The table below lists the change in volume per atom, gap between filled and empty levels and distance to the site's neighbours of 6 germanium-doped crystals that contain fluorine, all calculated with PBE in VASP.

| crystal | crystal structure | defect | change in volume (%) | gap between filled and empty levels (eV) | mean distance to neighbours (Å) |
|---|---|---|---|---|---|
| TlSbPF | R3m | Ge-doped, cell of 28 atoms | -4.7 | 0.00 | 2.47 |
| SnF2 | P4_12_12 | Ge-doped, cell of 24 atoms | -0.9 | 3.34 | 2.08 |
| AlTlF4 | I4/mcm | Ge-doped, cell of 24 atoms | 5.7 | 0.25 | 2.00 |
| LiInTl2F6 | Fm-3m | Ge-doped, cell of 40 atoms | 0.2 | 0.00 | 1.85 |
| LiPF6 | R-3 | Ge-doped, +3% biaxial strain in the (0001) plane, cell of 32 atoms | 2.5 | 0.00 | 1.82 |
| KBe2BO3F2 | R32 | Ge-doped, cell of 36 atoms | 3.3 | 1.02 | 1.78 |

Of the crystals listed, 3 contain thallium. Their gap between filled and empty levels averages 0.08 eV, against 1.45 eV for the remaining ones. The gap between filled and empty levels and the change in volume per atom vary largely independently of each other across the table.